Calculated density of states near the Fermi level, volume per atom, Debye temperature and formation energy of crystals of space group P4/mmm

The table below lists the density of states near the Fermi level, volume per atom, Debye temperature and formation energy of 12 crystals of space group P4/mmm. All values were calculated with LDA in GPAW 26.7.0.

```
crystal  DOS within 0.2 eV of the Fermi level (states/eV per atom)  volume per atom (Å³)  elastic Debye temperature (K)  formation energy (eV/atom)
ZrVC2                                                          0.5                10.569                         808.53                      -0.518
ZrTaCN                                                         0.3                11.098                         633.71                      -1.376
HfNbN2                                                         0.4                10.684                         567.28                      -1.785
NbCo2Rh                                                        0.8                12.198                         549.98                      -0.347
Al2CoCu                                                        0.5                11.711                         529.19                      -0.461
Al2CoIr                                                        0.4                12.086                         503.41                      -0.796
Al2NiCu                                                        0.2                11.872                         501.93                      -0.474
VGa                                                            0.7                13.213                         410.34                      -0.219
NbRh                                                           0.8                15.003                         397.78                      -0.438
CuIr                                                           1.4                12.578                         324.32                       0.306
NiCu2Hg                                                        0.3                12.721                         316.38                       0.061
ZrHfGe2                                                        0.2                19.071                         304.47                      -0.755
```

The highest Debye temperature in the table belongs to ZrVC2, at 808.53 K. At the other end, ZrHfGe2 has the lowest Debye temperature, at 304.47 K. The volume per atom mostly runs against the Debye temperature. Crystals whose Debye temperature is higher generally show a smaller volume per atom. There are exceptions, NbCo2Rh among them. Its Debye temperature (549.98 K) is higher than that of Al2NiCu (501.93 K), while its volume per atom (12.198 Å³) is larger than that of Al2NiCu (11.872 Å³).